Table of bulk modulus and Young's modulus for crystals of space group Pm

This table gives calculated values of the bulk modulus and Young's modulus for 12 crystals of space group Pm. All values come from PET-OMAD-S calculations run in UPET.

| crystal | bulk modulus (GPa) | Young's modulus (GPa) |
|---|---|---|
| Mg4CuBi2Sb3 | 31.63 | 18.25 |
| Cd10Te8SeS | 42.09 | 38.55 |
| Al4GaIn5Sb10 | 45.42 | 59.18 |
| MgZn2CdS4 | 64.90 | 61.65 |
| In4As3P | 55.52 | 66.60 |
| Ga2In4AsP5 | 66.21 | 83.15 |
| Hf5Pt3Si8 | 147.24 | 149.05 |
| ZrSi4GeN8 | 194.02 | 162.04 |
| Pd3Pt5Si8 | 174.93 | 169.96 |
| ZrNb2RuSi4 | 175.60 | 223.76 |
| Ta2W2Si5Ge3 | 185.00 | 324.91 |
| WSiGe | 200.51 | 366.35 |

With 366.35 GPa, the Young's modulus of WSiGe is the highest in this table. The Young's modulus of Mg4CuBi2Sb3, 18.25 GPa, is the lowest. If you compare the bulk modulus and the Young's modulus column, you will see that a higher bulk modulus mostly goes with a higher Young's modulus.

ZrSi4GeN8 and ZrNb2RuSi4 go against this tendency. The bulk modulus is 194.02 GPa for ZrSi4GeN8 and 175.60 GPa for ZrNb2RuSi4, so it is higher for ZrSi4GeN8, but the Young's modulus of ZrSi4GeN8 is lower: 162.04 GPa compared with 223.76 GPa. On average, the Young's modulus is 284.43 GPa for the 3 crystals that contain germanium. For the remaining crystals it is 96.68 GPa.